# Calculated density, mean nearest-neighbour distance and minimum direct gap of crystals that contain indium

For 10 crystals that contain indium, density, mean nearest-neighbour distance and minimum direct gap were computed with VASP 6.6.1 at the r2SCAN level and are collected below.

```
crystal      structure  density (g/cm³)  mean nearest-neighbour distance (Å)  minimum direct gap (eV)
Li2ScInS4       P222_1            2.743                               2.4495                     3.14
Sc2AlInO6        P-6m2            4.628                               2.0008                     3.26
GaIn3As2P2          Cm            5.075                               2.4854                     0.64
ScInN2           I-42d            5.168                               2.1228                     2.70
In6Te             R-3m            5.355                               2.7924                     0.50
YScIn2N4          P3m1            5.502                               2.1533                     1.19
Y2Sc2AlInN6       P2/m            5.537                               2.2649                     1.30
Y2GaInO6         P-6m2            5.718                               2.0636                     3.15
GaIn3Te2Se2       F222            5.728                               2.8894                     0.28
In2PbO4           Ama2            6.417                               2.0801                     2.94
```

- Where the mean nearest-neighbour distance is larger, the minimum direct gap is usually smaller.
- An exception is Li2ScInS4, whose mean nearest-neighbour distance of 2.4495 Å exceeds that of ScInN2 (2.1228 Å), yet whose minimum direct gap (3.14 eV) is larger than that of ScInN2 (2.70 eV).
- The 3 crystals that contain oxygen have a mean minimum direct gap of 3.12 eV, the others 1.39 eV.
- The largest minimum direct gap in the table belongs to Sc2AlInO6 (3.26 eV), the smallest to GaIn3Te2Se2 (0.28 eV).